Each row is one of 17 single layers. The columns give the ionisation energy, band gap and electron affinity. These are calculated values (PBEsol, GPAW). The crystal structures were relaxed beforehand with another method, rev-vdW-DF2.

```
crystal	ionisation energy (eV)	band gap (eV)	electron affinity (eV)
PbBr2	6.8	2.8	4.01
CrBr3	6.2	1.5	4.71
MnGeCl6	6.2	0.8	5.44
MnCl2	6.2	1.9	4.32
BN	5.9	4.6	1.28
CrGaS2Br2	5.8	0.4	5.46
WS2	5.7	1.9	3.86
TiGeO3	5.7	1.8	3.90
BP	5.2	0.9	4.31
NiI2	5.1	0.2	4.93
SnBiSbTe4	5.0	0.7	4.37
GeS	5.0	1.5	3.44
InI	4.9	2.2	2.74
WTe2	4.8	1.1	3.66
WMoTe4	4.7	1.1	3.66
SnPbO2	4.5	2.5	2.02
PbO	4.5	2.7	1.82
```

The band gap is largest for BN (4.6 eV) and smallest for NiI2 (0.2 eV). Compare the electron affinity and band gap columns. Mostly, where the electron affinity is larger, the band gap is smaller.

Not all crystals follow it. PbBr2 has a larger electron affinity than GeS, 4.01 eV versus 3.44 eV. Its band gap, however, is larger: 2.8 eV versus 1.5 eV. Likewise, MnCl2 does not follow the trend when set against WTe2. Its electron affinity is larger (4.32 eV versus 3.66 eV). But its band gap is larger (1.9 eV versus 1.1 eV). The mean band gap is 2.7 eV for the 3 crystals that contain lead. It is 1.5 eV for the remaining crystals.